Table of electron affinity and band gap for films that contain indium

I calculated the electron affinity and band gap of 14 films that contain indium with HSEsol in VASP, and the table below lists the results. All geometries come from an earlier relaxation with r2SCAN.

```
crystal           crystal structure    film  electron affinity (eV)  band gap (eV)
ScAl2InN4(11-20)               P3m1   8.3 Å                    2.96           2.50
InN(10-10)                 wurtzite   9.2 Å                    4.80           0.97
InAgSe2(110)                  I-42d   4.3 Å                    3.80           2.78
GaIn2AsP2(010)                   Cc  12.3 Å                    3.91           1.68
GaIn2SbAs2(100)                Imm2   8.6 Å                    3.74           1.57
AlIn2As3(100)                 I-4m2   8.4 Å                    3.80           1.66
Ga2In2SbAs3(010)                 Cm   6.3 Å                    4.55           0.77
Al3In2P5(11-20)                 R3m   4.0 Å                    3.50           2.79
InAs(11-20)                wurtzite  10.7 Å                    4.08           1.39
In3SbAsP(100)                  Imm2   8.9 Å                    3.90           1.25
InCuSe2(110)                  I-42d   4.1 Å                    3.79           2.23
Hf2InPt2Sb(110)               I-42d   4.5 Å                    3.93           0.29
Al4InSb4P(100)                  I-4  19.2 Å                    4.27           1.07
GaIn4As5(100)                   I-4  14.2 Å                    3.71           1.30
```

I get the smallest electron affinity for ScAl2InN4(11-20) (2.96 eV) and the largest electron affinity for InN(10-10) (4.80 eV). As a rough rule, a larger band gap comes with a smaller electron affinity in these crystals. I note GaIn2AsP2(010) as an exception. Against GaIn4As5(100), it has the larger band gap (1.68 eV against 1.30 eV), while its electron affinity is larger (3.91 eV against 3.71 eV). The same kind of break shows up for InAgSe2(110) and GaIn2SbAs2(100). With 2.78 eV, InAgSe2(110) has a larger band gap than GaIn2SbAs2(100) with 1.57 eV, but InAgSe2(110) ends up with the larger electron affinity, 3.80 eV versus 3.74 eV. Taking only the 4 crystals that contain aluminium, I get a mean electron affinity of 3.63 eV. The others give 4.02 eV.